**Computed band gaps for crystals that contain yttrium**

This table lists the band gaps of 10 crystals that contain yttrium, calculated with PBE in SIESTA. The mean atomic mass column comes straight from the chemical formula, not from the calculations.

| crystal | structure | band gap (eV) | mean atomic mass (u) |
|---|---|---|---|
| Y2BrClO2 | P4mm | 4.80 | 54 |
| YSc2Al2Sb5 | R3m | 0.00 | 84 |
| Y3SiGeF | P-4m2 | 0.00 | 64 |
| YAgGe | P-62m | 0.00 | 90 |
| Y2Si2O7 | C2/m | 4.88 | 31 |
| YAlPd | P-62m | 0.00 | 74 |
| YAlInN3 | I4mm | 0.84 | 45 |
| YGa3O6 | R3 | 2.60 | 39 |
| SrYGaO4 | I4mm | 3.78 | 44 |
| YAgO3 | P6_3cm | 0.00 | 49 |

The 5 crystals that contain oxygen have a mean band gap of 3.21 eV, the others one of 0.17 eV. The mean atomic mass and the band gap mostly move in opposite directions, so a higher mean atomic mass usually means a smaller band gap. Y2BrClO2 doesn't follow this tendency: its mean atomic mass is higher than that of YAlInN3 (54 u against 45 u), yet its band gap is larger (4.80 eV against 0.84 eV).